Effective electron mass and band gap of crystals that contain sulfur

Below, the effective electron mass and band gap of 8 crystals that contain sulfur are shown. These values were obtained from PBE calculations in FLEUR. For the structures, an earlier relaxation with LDA was used. The column of mean atomic mass comes from the formula, not from the calculations.

| crystal | structure | mean atomic mass (u) | electron mass (mₑ) | band gap (eV) |
|---|---|---|---|---|
| SrCaS2 | R-3m | 47.95 | 0.400 | 2.25 |
| CdZnS2 | P-4m2 | 60.48 | 0.158 | 1.60 |
| MgHgS2 | R3m | 72.25 | 0.119 | 0.85 |
| Ga2CS | R3m | 45.88 | 0.320 | 0.85 |
| FeRuS4 | P2/m | 47.53 | 0.591 | 0.75 |
| Zr2SN2 | P6_3/mmc | 48.50 | 0.420 | 0.61 |
| NaTaSeS | P-6m2 | 78.74 | 0.471 | 0.56 |
| NbIrS | Pmn2_1 | 105.73 | 0.615 | 0.40 |

At the top of the range in band gap stands SrCaS2, with 2.25 eV. At the bottom stands NbIrS, with 0.40 eV. On the whole, the effective electron mass is smaller in crystals whose band gap is larger. The trend is not without exceptions. One exception is SrCaS2 compared with MgHgS2: SrCaS2 has the larger band gap of the two (2.25 eV against 0.85 eV), yet its effective electron mass is larger (0.400 mₑ against 0.119 mₑ).